# Computed lattice parameter a and density of crystals with the zinc-blende structure

We calculated the lattice parameter a and density of 16 crystals with the zinc-blende structure with B3LYP. The calculations were run in VASP 6.6.1, and the results are collected in the table below. The mean atomic mass listed here follows from the formula alone and is not an output of the calculations.

| crystal | a (Å) | density (g/cm³) | mean atomic mass (u) |
|---|---|---|---|
| AuW | 5.85 | 12.6 | 190.41 |
| GaN | 4.55 | 5.9 | 41.87 |
| CdTe | 6.68 | 5.3 | 120.00 |
| GaSb | 6.23 | 5.2 | 95.74 |
| CuI | 6.23 | 5.2 | 95.22 |
| CdSe | 6.25 | 5.2 | 95.69 |
| BAs | 4.83 | 5.1 | 42.87 |
| GaAs | 5.77 | 5.0 | 72.32 |
| ZnSe | 5.79 | 4.9 | 72.18 |
| BeTe | 5.71 | 4.9 | 68.31 |
| InP | 5.99 | 4.5 | 72.90 |
| SnSe | 6.85 | 4.1 | 98.84 |
| ZnS | 5.50 | 3.9 | 48.72 |
| GaF | 5.73 | 3.1 | 44.36 |
| BeS | 4.89 | 2.3 | 20.54 |
| SiO | 5.01 | 2.3 | 22.04 |

Of the crystals listed, SnSe has the largest lattice parameter a, at 6.85 Å, and GaN has the smallest lattice parameter a, at 4.55 Å. As a rule, crystals with a higher mean atomic mass also have a larger lattice parameter a, though the tendency is not strict. Compare AuW with CdSe: the mean atomic mass of AuW is higher (190.41 u against 95.69 u), while its lattice parameter a is smaller (5.85 Å against 6.25 Å). This runs against the tendency. Averaged over the 3 crystals that contain selenium, the lattice parameter a is 6.30 Å, compared with 5.61 Å for the rest.